Computed density and maximum zone-centre phonon frequency without LO shift for selected crystals of space group P-3m1

In the table, 19 crystals of space group P-3m1 appear with their density and maximum zone-centre phonon frequency without LO shift. Each value was calculated with PBE in the unnamed plane-wave code.

| crystal | density (g/cm³) | max. phonon at Γ, no LO shift (cm⁻¹) |
|---|---|---|
| Cs2LiPb3I9 | 4.337 | 120.0 |
| CdSnPb4Te6 | 7.473 | 122.9 |
| Nb2W | 11.825 | 212.4 |
| ZrWN2 | 11.264 | 522.0 |
| Al3Pt2 | 9.597 | 342.8 |
| Zr2GeO6 | 6.102 | 577.6 |
| HgSnPb4Te6 | 7.816 | 121.5 |
| Mg3ZrSn2O9 | 4.368 | 889.3 |
| Cs2RbPb3I9 | 4.488 | 119.0 |
| Gd2O3 | 8.329 | 452.2 |
| Cu3IBr2 | 6.264 | 125.2 |
| Sn3Bi2 | 7.567 | 102.3 |
| Ta3Al2W3C4 | 12.781 | 690.3 |
| TaNbC | 11.241 | 626.2 |
| Rb2PtC2 | 4.765 | 1776.3 |
| Ag3HBr2 | 6.817 | 477.1 |
| ZnSnPb4Te6 | 7.465 | 125.5 |
| Pb3Bi2 | 9.442 | 82.0 |
| Ta2NbO6 | 9.788 | 595.0 |

Knowing the maximum zone-centre phonon frequency without LO shift of a crystal in this set did not tell us much about its density. In this set, the maximum zone-centre phonon frequency without LO shift ranged from 82.0 cm⁻¹ for Pb3Bi2 to 1776.3 cm⁻¹ for Rb2PtC2.

Averaged over the 3 crystals that contain carbon, the maximum zone-centre phonon frequency without LO shift was 1030.9 cm⁻¹. The remaining crystals averaged 311.7 cm⁻¹. The values ZnSnPb4Te6 125.5 cm⁻¹, CdSnPb4Te6 122.9 cm⁻¹, HgSnPb4Te6 121.5 cm⁻¹ showed the maximum zone-centre phonon frequency without LO shift falling at each step as one element was taken further down its group.

The volumes from PBE tend to be slightly larger than measured ones, which makes the densities slightly too low.